Calculated lattice parameter c, band gap and volume per atom for crystals of space group I-4 that contain phosphorus

We calculated the lattice parameter c, band gap and volume per atom of 8 crystals of space group I-4 that contain phosphorus with LDA in SIESTA. The table gives the values.

| crystal | c (Å) | band gap (eV) | volume per atom (Å³) |
|---|---|---|---|
| Zn2GeSnP4 | 10.971 | 1.03 | 20.709 |
| Zn2SiSnP4 | 10.822 | 1.03 | 20.120 |
| Na2SbPN4 | 7.365 | 2.52 | 12.710 |
| LiZnPS4 | 8.861 | 2.39 | 19.841 |
| LiCdPS4 | 9.101 | 2.57 | 21.654 |
| CuAg2PS4 | 10.001 | 1.21 | 18.856 |
| CuAu2PS4 | 10.104 | 0.51 | 18.697 |
| Li2CuPS4 | 9.653 | 2.03 | 17.740 |

The lattice parameter c ranged from 7.365 Å for Na2SbPN4 to 10.971 Å for Zn2GeSnP4, so these two crystals had the smallest and the largest lattice parameter c in the set. Across the table, the band gap was generally smaller for crystals whose lattice parameter c was larger. Comparing Zn2GeSnP4 with CuAu2PS4 went against the tendency: the lattice parameter c of Zn2GeSnP4 was larger (10.971 Å against 10.104 Å), yet its band gap was larger (1.03 eV against 0.51 eV).